# Values of minimum direct gap, electron affinity and ionisation energy calculated for films that contain aluminium

The table lists the calculated minimum direct gap, electron affinity and ionisation energy of 15 films that contain aluminium. All values were obtained with PBEsol in VASP. Structural relaxation was carried out with PBE before the calculations reported here.

| crystal | crystal structure | film | minimum direct gap (eV) | electron affinity (eV) | ionisation energy (eV) |
|---|---|---|---|---|---|
| AlGa2In3As3P3(10-10) | P31m | 6.2 Å | 1.2 | 4.481 | 5.4 |
| AlInSbAs(11-20) | P3m1 | 19.7 Å | 0.4 | 4.464 | 4.8 |
| AlAs(110) | zinc blende | 22.3 Å | 1.5 | 4.425 | 5.3 |
| AlGaO3(100) | C2/m | 6.0 Å | 3.0 | 4.224 | 7.2 |
| Al2GaIn2P5(11-20) | R3m | 8.0 Å | 1.6 | 4.133 | 5.5 |
| Al2CS(11-20) | R3m | 8.6 Å | 0.8 | 4.069 | 4.6 |
| AlIn4P5(11-20) | R3m | 8.3 Å | 1.4 | 3.994 | 5.4 |
| InAlSb2(11-20) | P3m1 | 9.1 Å | 1.3 | 3.933 | 4.9 |
| TaAlO4(010) | Pbcn | 17.1 Å | 3.2 | 3.834 | 7.0 |
| LaAl2BiO6(100) | I-42m | 10.7 Å | 2.6 | 3.640 | 6.2 |
| AlBPN(11-20) | P3m1 | 7.9 Å | 1.7 | 3.571 | 5.2 |
| AlN(11-20) | wurtzite | 11.0 Å | 2.9 | 2.937 | 5.9 |
| ScAl2N3(10-10) | P-3m1 | 9.1 Å | 1.5 | 2.773 | 4.2 |
| ScAlN2(11-20) | P3m1 | 8.4 Å | 2.2 | 2.192 | 4.3 |
| Al2O3(0001) | R-3c | 6.6 Å | 4.9 | 1.989 | 6.9 |

Of the crystals listed, Al2O3(0001) has the largest minimum direct gap (4.9 eV) and AlInSbAs(11-20) the smallest minimum direct gap (0.4 eV). In general, a higher ionisation energy is accompanied by a larger minimum direct gap. Counter to this tendency, the minimum direct gap of AlGa2In3As3P3(10-10) (1.2 eV) is smaller than that of ScAlN2(11-20) (2.2 eV), even though the ionisation energy of AlGa2In3As3P3(10-10) is higher (5.4 eV vs 4.3 eV).